## Calculated mean nearest-neighbour distance and formation energy, crystals of four elements

This entry records the mean nearest-neighbour distance and formation energy of 14 crystals of four elements. The values came from MACE-MPA-0+D3(BJ) calculations run in MACE 0.3.16.

| crystal | mean nearest-neighbour distance (Å) | formation energy (eV/atom) |
|---|---|---|
| SrCaHf2O6 (Cmmm) | 2.165 | -3.608 |
| Y2ZrZnO6 (P2_1/c) | 2.108 | -3.249 |
| Ba2TiPbO6 (Amm2) | 2.142 | -2.603 |
| Li2AlGaO4 (Pc) | 1.847 | -2.581 |
| ZrGeSn2O8 (I-4) | 1.944 | -2.250 |
| LaGaBi2O6 (R3) | 2.132 | -2.088 |
| Sc2InCu3O6 (C2/m) | 1.915 | -2.072 |
| K2BiSbO4 (C2) | 2.223 | -1.680 |
| YAgSeO (I4_1md) | 2.352 | -1.559 |
| CdHg3I3Br5 (Pmm2) | 2.710 | -0.742 |
| Ag2Bi2SO3 (Imm2) | 2.294 | -0.720 |
| Ga4TeSe2S (P3m1) | 2.458 | -0.534 |
| GaInSbAs (Cm) | 2.587 | -0.126 |
| SiPbAsP (R3m) | 2.381 | 0.103 |

The mean nearest-neighbour distance ranged from 1.847 Å for Li2AlGaO4 up to 2.710 Å for CdHg3I3Br5. Crystals with a larger mean nearest-neighbour distance mostly had a higher formation energy as well. Against this tendency, the formation energy of SrCaHf2O6 (-3.608 eV/atom) was lower than that of Sc2InCu3O6 (-2.072 eV/atom), even though SrCaHf2O6 had the larger mean nearest-neighbour distance (2.165 Å against 1.915 Å). The comparison of CdHg3I3Br5 with SiPbAsP likewise gave an exception. With 2.710 Å, CdHg3I3Br5 had the larger mean nearest-neighbour distance (2.381 Å for SiPbAsP), but its formation energy (-0.742 eV/atom) was lower than that of SiPbAsP (0.103 eV/atom).